Surface energy and mean nearest-neighbour distance of films with (110) faces from calculation

Using SIESTA 5.4.2, we computed the surface energy and mean nearest-neighbour distance of 7 films with (110) faces at the PBE+D3 level. The results are listed in the table.

```
crystal     crystal structure    film  surface energy (J/m²)  mean nearest-neighbour distance (Å)
CsKF2(110)             P4/mmm   5.8 Å                    0.3                               2.7287
CsF(110)            rock salt  12.8 Å                    0.5                               2.8793
InSb(110)         zinc blende   4.7 Å                    0.5                               2.8382
ZnSe(110)         zinc blende   4.0 Å                    0.5                               2.4317
CdS(110)          zinc blende  10.3 Å                    0.6                               2.5170
CdO(110)          zinc blende   7.3 Å                    1.1                               2.1627
AlN(110)          zinc blende   9.3 Å                    2.8                               1.8591
```

Of all entries, the surface energy is highest for AlN(110), at 2.8 J/m², and lowest for CsKF2(110), at 0.3 J/m². A larger mean nearest-neighbour distance is, for most of the crystals, accompanied by a lower surface energy. For CsF(110) and CsKF2(110) the trend is reversed: CsF(110) has the larger mean nearest-neighbour distance of the two (2.8793 Å against 2.7287 Å), while its surface energy is higher (0.5 J/m² against 0.3 J/m²).